Computed density of states near the Fermi level and work function for films that contain tantalum

This table contains density of states near the Fermi level and work function of 8 films that contain tantalum, computed at the r2SCAN level with VASP. The calculations were performed on structures relaxed in advance with PBEsol.

| crystal | crystal structure | film | DOS within 0.2 eV of the Fermi level (states/eV per atom) | work function (eV) |
|---|---|---|---|---|
| TaW2(001) | Fmmm | 13.5 Å | 0.578 | 4.91 |
| TaW2Mo(010) | Cmm2 | 9.0 Å | 0.604 | 4.80 |
| TaReTe2S2(110) | Imm2 | 15.3 Å | 0.394 | 4.75 |
| TaGe2(0001) | – | 9 Å, Ta at the surface | 0.627 | 4.37 |
| TiTaNi2Si4(001) | – | 10 Å, Ta at the surface | 0.590 | 4.03 |
| TaWSi(010) | – | 9 Å, Ta at the surface | 0.811 | 3.98 |
| Ta7Al2W5(100) | – | 11 Å, Al at the surface | 0.636 | 3.49 |
| HfTaSi(010) | Ima2 | 12.6 Å | 0.731 | 3.47 |

- The density of states near the Fermi level is highest for TaWSi(010) and lowest for TaReTe2S2(110), with values of 0.811 states/eV per atom and 0.394 states/eV per atom respectively.
- In general, the density of states near the Fermi level is lower where the work function is larger.
- An exception is seen for TaW2(001) and TaReTe2S2(110): TaW2(001) has the larger work function of the two (4.91 eV against 4.75 eV), yet its density of states near the Fermi level is higher (0.578 states/eV per atom against 0.394 states/eV per atom).
- The mean density of states near the Fermi level is 0.711 states/eV per atom for the 3 crystals that contain silicon and 0.568 states/eV per atom for all others.